## The change in volume per atom and gap between filled and empty levels of sodium-doped crystals

Using r2SCAN in the unnamed plane-wave code, we calculated the change in volume per atom and gap between filled and empty levels of 9 sodium-doped crystals, and the results are collected in the table below.

| crystal | crystal structure | defect | change in volume (%) | gap between filled and empty levels (eV) |
|---|---|---|---|---|
| KNbO3 | Amm2 | Na-doped, cell of 30 atoms | −0.74 | 2.507 |
| LiInTe2 | I-42d | Na-doped, cell of 32 atoms | 2.05 | 1.876 |
| SiO2 | P3_221 | Na-doped, cell of 27 atoms | 7.53 | 1.653 |
| Ca2Nb2O7 | Fd-3m | Na-doped, cell of 44 atoms | 0.05 | 0.262 |
| CaO2 | C2/c | Na-doped, cell of 54 atoms | 0.05 | 0.041 |
| Cu2HgSnTe4 | I-42m | Na-doped, cell of 32 atoms | 0.42 | 0.000 |
| CaMoO4 | I4_1/a | Na-doped, cell of 48 atoms | 0.15 | 0.000 |
| SnPb5Te4S2 | Pm | Na-doped, cell of 24 atoms | −1.65 | 0.000 |
| GeTe | R3m | Na-doped, cell of 32 atoms | −0.25 | 0.000 |

As far as this table goes, the gap between filled and empty levels and the change in volume per atom seem to be unrelated. If the table is split in two, the 3 crystals that contain calcium average 0.101 eV in gap between filled and empty levels, while the remaining ones average 1.006 eV.